### Exercise: degree of spin polarisation near the Fermi level, maximum atomic spin moment and density of states near the Fermi level for a set of crystals of space group Pmmm

The table below lists the degree of spin polarisation near the Fermi level, maximum atomic spin moment and density of states near the Fermi level of 10 crystals of space group Pmmm, all calculated with LDA in SIESTA 5.4.2. The crystal structures had been relaxed beforehand with PBEsol.

```
crystal	degree of spin polarisation (%)	max. spin moment of an atom (μB)	DOS within 0.2 eV of the Fermi level (states/eV per atom)
Co3Ni2IrRu2	12.6	1.318	1.388
NiPd2Pt2Ge	30.9	0.484	0.950
Fe2Co3Ni2Pt	41.7	2.696	0.841
Fe2PdPt	47.2	2.883	0.659
Fe2Ni4PdPt	59.7	2.976	0.843
Fe2Ni5Pd	59.8	2.805	0.754
FeCoNi2	60.1	2.448	1.004
FeNi2	61.6	2.599	1.048
Co4PdPt3	62.3	1.752	1.201
FeNi5	69.1	2.631	1.179
```

At one end of the range of maximum atomic spin moments stands Fe2Ni4PdPt, with 2.976 μB. At the other end is NiPd2Pt2Ge, with 0.484 μB. Crystals with a larger maximum atomic spin moment tend, on the whole, to have a lower density of states near the Fermi level. This does not hold for every pair. Although the maximum atomic spin moment of FeNi5 (2.631 μB) is larger than that of NiPd2Pt2Ge (0.484 μB), the density of states near the Fermi level of FeNi5 is higher: 1.179 states/eV per atom against 0.950 states/eV per atom. Comparing Fe2Ni4PdPt with Fe2Ni5Pd gives another exception. Although Fe2Ni4PdPt has the larger maximum atomic spin moment, at 2.976 μB against 2.805 μB, its density of states near the Fermi level of 0.843 states/eV per atom is higher than the 0.754 states/eV per atom found for Fe2Ni5Pd. If we group together the 7 crystals that contain iron, their maximum atomic spin moments average 2.720 μB. The other crystals average 1.185 μB.